Mean nearest-neighbour distance, band gap and surface energy for a set of films that contain indium

Calculations with PBEsol, carried out in the unnamed plane-wave code, yielded the mean nearest-neighbour distance, band gap and surface energy of the 10 films that contain indium shown in the table.

```
crystal           crystal structure    film  mean nearest-neighbour distance (Å)  band gap (eV)  surface energy (J/m²)
La4InTe3(100)                I4/mmm   6.4 Å                               3.1831           0.00                   0.56
AlInBi2(010)                   Amm2   6.0 Å                               2.8901           0.00                   0.30
RbIn2Au4(101)                I4/mcm  12.1 Å                               2.8195           0.00                   0.69
In3Au2Sn(10-11)                R-3m   4.0 Å                               2.7757           0.00                   0.73
Al3In2Sb5(11-20)                R3m   4.5 Å                               2.6581           1.27                   0.45
GaInBiAs(11-20)                 R3m  11.0 Å                               2.5595           0.32                   0.46
GaIn3P4(010)                     Cm   6.1 Å                               2.4400           0.50                   0.75
Ga4InAs5(11-20)                 R3m   4.1 Å                               2.4182           1.51                   0.51
GaIn2AsP2(010)                   Cc   6.2 Å                               2.4175           0.42                   0.70
ScGa2InN4(11-20)               P3m1   5.0 Å                               1.9467           1.00                   1.54
```

A general tendency is observed for the band gap to fall as the mean nearest-neighbour distance rises. One departure is seen for Al3In2Sb5(11-20), whose mean nearest-neighbour distance of 2.6581 Å is larger than the 2.4175 Å of GaIn2AsP2(010), while its band gap of 1.27 eV is larger than the 0.42 eV of GaIn2AsP2(010). Among the crystals listed, La4InTe3(100) has the largest mean nearest-neighbour distance, at 3.1831 Å, and ScGa2InN4(11-20) the smallest, at 1.9467 Å.